**Table of mean nearest-neighbour distance, density and density of states near the Fermi level for crystals of two elements**

Using SIESTA, the mean nearest-neighbour distance, density and density of states near the Fermi level of 8 crystals of two elements were calculated with PW91. The results are tabulated below.

| crystal | structure | mean nearest-neighbour distance (Å) | density (g/cm³) | DOS within 0.2 eV of the Fermi level (states/eV per atom) |
|---|---|---|---|---|
| GaRu | CsCl type | 2.63 | 10.10 | 0.9 |
| ZrAl3 | Cu3Au type | 2.91 | 4.12 | 0.5 |
| MnFe3 | Pmm2 | 2.41 | 8.98 | 1.2 |
| Ti2V | P-6m2 | 2.64 | 5.09 | 1.5 |
| Ga3Pt2 | P-3m1 | 2.57 | 11.56 | 0.2 |
| LaPd5 | P6/mmm | 2.77 | 9.89 | 0.9 |
| HfC | rock salt | 2.33 | 12.57 | 0.1 |
| ReB2 | P6_3/mmc | 1.97 | 12.47 | 0.2 |

Where the density is higher, the mean nearest-neighbour distance is usually smaller. An exception is seen for GaRu and MnFe3: GaRu has the higher density of the two (10.10 g/cm³ against 8.98 g/cm³), yet its mean nearest-neighbour distance is larger (2.63 Å against 2.41 Å). At the top of the range in mean nearest-neighbour distance stands ZrAl3 with 2.91 Å. At the bottom stands ReB2 with 1.97 Å. Measured volumes are usually slightly smaller than those from PW91, which leaves the densities slightly too low.